# Calculated shear modulus and bulk modulus of crystals of three elements

Each row of the table below is one of 10 crystals of three elements. The columns give the shear modulus and bulk modulus, which we calculated with TPSS in VASP 6.6.1.

<table>
<tr><th>crystal</th><th>structure</th><th>shear modulus (GPa)</th><th>bulk modulus (GPa)</th></tr>
<tr><td>NaLiCl2</td><td>P4/mmm</td><td>18</td><td>26.9</td></tr>
<tr><td>MgAgSn</td><td>half-Heusler</td><td>21</td><td>60.2</td></tr>
<tr><td>LiRuN</td><td>P6_3mc</td><td>31</td><td>101.8</td></tr>
<tr><td>Al4SbAs3</td><td>P-43m</td><td>37</td><td>64.7</td></tr>
<tr><td>HfTeF2</td><td>P4/mmm</td><td>40</td><td>83.7</td></tr>
<tr><td>TaFeSb</td><td>half-Heusler</td><td>94</td><td>187.2</td></tr>
<tr><td>PbTiO3</td><td>cubic perovskite</td><td>102</td><td>188.9</td></tr>
<tr><td>TiSiO4</td><td>Cmmm</td><td>150</td><td>256.1</td></tr>
<tr><td>SiGeO4</td><td>Cmmm</td><td>166</td><td>264.5</td></tr>
<tr><td>V4CN3</td><td>Pm-3m</td><td>175</td><td>327.2</td></tr>
</table>

When we sorted the crystals by bulk modulus, the shear modulus mostly rose along with it: where the bulk modulus was higher, the shear modulus was usually higher too. The trend breaks for LiRuN and Al4SbAs3. Although the bulk modulus of LiRuN is higher (101.8 GPa, compared with 64.7 GPa for Al4SbAs3), the shear modulus of LiRuN is lower (31 GPa, compared with 37 GPa). The mean bulk modulus was 236.5 GPa for the 3 crystals that contain oxygen and 121.7 GPa for all the others. The highest bulk modulus in the table belonged to V4CN3, with 327.2 GPa, and the lowest to NaLiCl2, with 26.9 GPa.